### The minimum direct gap, mean nearest-neighbour distance and density of crystals that contain oxygen

We calculated the minimum direct gap, mean nearest-neighbour distance and density of 14 crystals that contain oxygen with MS2 in VASP. The table reports the results. Unlike the other columns, the mean atomic mass requires no calculation beyond the formula.

| crystal | structure | minimum direct gap (eV) | mean atomic mass (u) | mean nearest-neighbour distance (Å) | density (g/cm³) |
|---|---|---|---|---|---|
| Mg2SiO4 | spinel | 5.6 | 20.1 | 1.7778 | 3.583 |
| TiO2 | P6_222 | 3.8 | 26.6 | 1.8222 | 2.193 |
| Cu2O | Pn-3m | 0.7 | 47.7 | 1.8398 | 6.196 |
| Mg2GeO4 | spinel | 3.4 | 26.5 | 1.8791 | 4.346 |
| NbAlO4 | P-4m2 | 2.3 | 30.6 | 1.9143 | 5.142 |
| LaSc2AlO6 | R3 | 4.8 | 35.2 | 1.9991 | 5.069 |
| MgZrO3 | P4mm | 3.0 | 32.7 | 2.0064 | 3.858 |
| LaCoO3 | R-3c | 1.1 | 49.2 | 2.0186 | 7.456 |
| Li2TaNbO6 | P4/m | 2.6 | 38.4 | 2.0482 | 5.647 |
| SrSb2O6 | P-31m | 3.7 | 47.5 | 2.0614 | 5.390 |
| SnO2 | P4_2/mnm | 1.4 | 50.2 | 2.0626 | 6.880 |
| SrHf2SnO6 | P4/mmm | 3.1 | 65.9 | 2.2162 | 7.955 |
| Bi2SeO2 | I4/mmm | 1.6 | 105.8 | 2.5086 | 9.582 |
| Cs2Y2S3O | Pm | 2.4 | 69.5 | 2.7157 | 4.304 |

At 2.7157 Å, the mean nearest-neighbour distance of Cs2Y2S3O is the largest in the table. At the other end stands Mg2SiO4, with 1.7778 Å. Where the mean nearest-neighbour distance is larger, the mean atomic mass is usually higher too. Compare MgZrO3 with Cu2O. The mean nearest-neighbour distance is 2.0064 Å for MgZrO3 and 1.8398 Å for Cu2O. The mean atomic mass, however, is 32.7 u for MgZrO3 and 47.7 u for Cu2O, so it is lower for MgZrO3.